The table lists formation energy, band gap and mean nearest-neighbour distance for 11 crystals of space group P2/c, calculated with r2SCAN in VASP.

<table>
<tr><th>crystal</th><th>formation energy (eV/atom)</th><th>band gap (eV)</th><th>mean nearest-neighbour distance (Å)</th></tr>
<tr><td>ZrHfSi4</td><td>−0.4989</td><td>0.00</td><td>2.632</td></tr>
<tr><td>CsKPtC2</td><td>−0.2101</td><td>1.22</td><td>2.146</td></tr>
<tr><td>NbAlO4</td><td>−3.1392</td><td>3.68</td><td>1.890</td></tr>
<tr><td>Na3BiO4</td><td>−1.5679</td><td>1.61</td><td>2.189</td></tr>
<tr><td>ZnWO4</td><td>−2.1482</td><td>3.23</td><td>1.878</td></tr>
<tr><td>ZrTiSi4</td><td>−0.4916</td><td>0.00</td><td>2.567</td></tr>
<tr><td>ReMoB2</td><td>−0.3066</td><td>0.00</td><td>2.074</td></tr>
<tr><td>LuTaO4</td><td>−3.5549</td><td>4.55</td><td>1.972</td></tr>
<tr><td>AlAgMo2O8</td><td>−2.1580</td><td>1.95</td><td>1.850</td></tr>
<tr><td>TiMoGe4</td><td>−0.2012</td><td>0.00</td><td>2.587</td></tr>
<tr><td>ZnTeO4</td><td>−1.3139</td><td>1.45</td><td>1.916</td></tr>
</table>

The band gap and the formation energy tend to move in opposite directions: a larger band gap usually comes with a lower formation energy. CsKPtC2 and ZrHfSi4 go against this. The band gap is 1.22 eV for CsKPtC2 and 0.00 eV for ZrHfSi4, while the formation energy is −0.2101 eV/atom for CsKPtC2 and −0.4989 eV/atom for ZrHfSi4, so CsKPtC2 has the higher formation energy despite its larger band gap. A mean formation energy of −2.3137 eV/atom holds for the 6 crystals that contain oxygen, compared with −0.3417 eV/atom for the others. For the formation energy, the two ends of the table are LuTaO4 at −3.5549 eV/atom and TiMoGe4 at −0.2012 eV/atom.